For 11 crystals that contain molybdenum I ran r2SCAN+D3(BJ) calculations in GPAW 26.7.0. The table shows the resulting formation energies. The average atomic mass is fixed by the formula, so it doesn't depend on the calculations.

| crystal | formation energy (eV/atom) | mean atomic mass (u) |
|---|---|---|
| Ta2MoSe4S2 (P3m1) | −0.92 | 93 |
| W3MoTe2Se2S4 (Pm) | −0.70 | 99 |
| NbMo3S8 (P-6m2) | −1.11 | 53 |
| TiMoTe4 (Pmn2_1) | −0.46 | 109 |
| TaMoTe2S2 (P3m1) | −0.72 | 99 |
| ReMoS4 (P-3m1) | −0.75 | 68 |
| TaWMo2S8 (Cm) | −1.11 | 68 |
| ReMoS4 (Cc) | −0.76 | 68 |
| MoSeS (Pm) | −0.91 | 69 |
| TaReMo2S8 (P2/m) | −0.80 | 68 |
| Mo2TeSe2S (P2_1/m) | −0.71 | 85 |

With a formation energy of −0.92 eV/atom for Ta2MoSe4S2 and −0.91 eV/atom for MoSeS, the two are close, yet the mean atomic mass comes out at 93 u and 69 u. As a rough trend, the entries with a higher formation energy also have a higher mean atomic mass.

It doesn't hold for every pair. For ReMoS4 (P-3m1) I get a formation energy of −0.75 eV/atom and a mean atomic mass of 68 u, for Ta2MoSe4S2 a formation energy of −0.92 eV/atom and a mean atomic mass of 93 u, so ReMoS4 (P-3m1) has the higher formation energy but its mean atomic mass is lower. ReMoS4 (Cc) and MoSeS break the trend as well. ReMoS4 (Cc) has the higher formation energy of the two (−0.76 eV/atom vs. −0.91 eV/atom), but its mean atomic mass of 68 u is lower than the 69 u I get for MoSeS. I get a mean formation energy of −0.65 eV/atom for the 4 crystals that contain tellurium and −0.91 eV/atom for all others.